A table of band gaps for crystals that contain tin

For 8 crystals that contain tin, the band gaps were calculated with HSE06 using VASP, and the results are collected in the following table. Structural relaxation had already been done with rev-vdW-DF2, and the calculations use those structures. Unlike the other columns, the mean atomic mass is not calculated but follows directly from the formula.

| crystal | band gap (eV) | mean atomic mass (u) |
|---|---|---|
| GeSnO2 (Cmc2_1) | 2.281 | 56 |
| CdSnS2 (P-6m2) | 0.000 | 74 |
| Ge2Sn2AsS2Cl (Pm) | 0.640 | 70 |
| Ti2Sn2Se7S (P3m1) | 0.599 | 77 |
| HgSnTeS (Amm2) | 0.000 | 120 |
| Ge2Sn2TeS3 (Pm) | 0.698 | 76 |
| ZrSn3S8 (Pm) | 0.976 | 59 |
| ZrSn2Pb3O9 (P4mm) | 3.089 | 73 |

Close in mean atomic mass (74 u and 73 u), the crystals CdSnS2 and ZrSn2Pb3O9 are far apart in band gap, at 0.000 eV and 3.089 eV. A tendency can be seen for the band gap to be smaller in crystals whose mean atomic mass is higher. An exception to the tendency is found in ZrSn2Pb3O9 and ZrSn3S8, where the mean atomic mass is higher for ZrSn2Pb3O9 (73 u versus 59 u) while the band gap of ZrSn2Pb3O9 is larger (3.089 eV versus 0.976 eV). Some of these crystals exist only on paper, and calculations like these do not show which of them can be made.